**Calculated band gap, ionisation energy and electron affinity in films that contain oxygen**

Each row holds one of 7 films that contain oxygen. The columns give band gap, ionisation energy and electron affinity. The values come from calculations with PBEsol+D3(BJ) in VASP 6.6.1. These calculations start from structures relaxed with r2SCAN.

```
crystal	crystal structure	film	band gap (eV)	ionisation energy (eV)	electron affinity (eV)
GeO2(001)	rutile	4.3 Å	0.679	6.87	6.19
MgZnO2(010)	Pmc2_1	22.4 Å	1.617	5.04	3.42
SnSiO4(010)	Cmmm	12.9 Å	1.628	7.29	5.66
CaSb2O6(11-20)	P-31m	10.6 Å	1.920	7.17	5.25
LaSO(110)	Cmce	8.0 Å	1.935	3.82	1.88
CaLaAlO4(100)	I4mm	9.3 Å	2.729	4.41	1.68
La2SO2(10-11)	P-3m1	12.4 Å	2.796	4.83	2.03
```

The electron affinity ranges from 1.68 eV for CaLaAlO4(100) to 6.19 eV for GeO2(001). A higher ionisation energy mostly goes with a larger electron affinity. This is a tendency, not a strict rule. One exception is SnSiO4(010). Its ionisation energy of 7.29 eV exceeds the 6.87 eV of GeO2(001). Its electron affinity, 5.66 eV, is nevertheless smaller than the 6.19 eV of GeO2(001). Split the table by whether the crystals contain lanthanum. The 3 that do have a mean electron affinity of 1.86 eV. The others have a mean of 5.13 eV.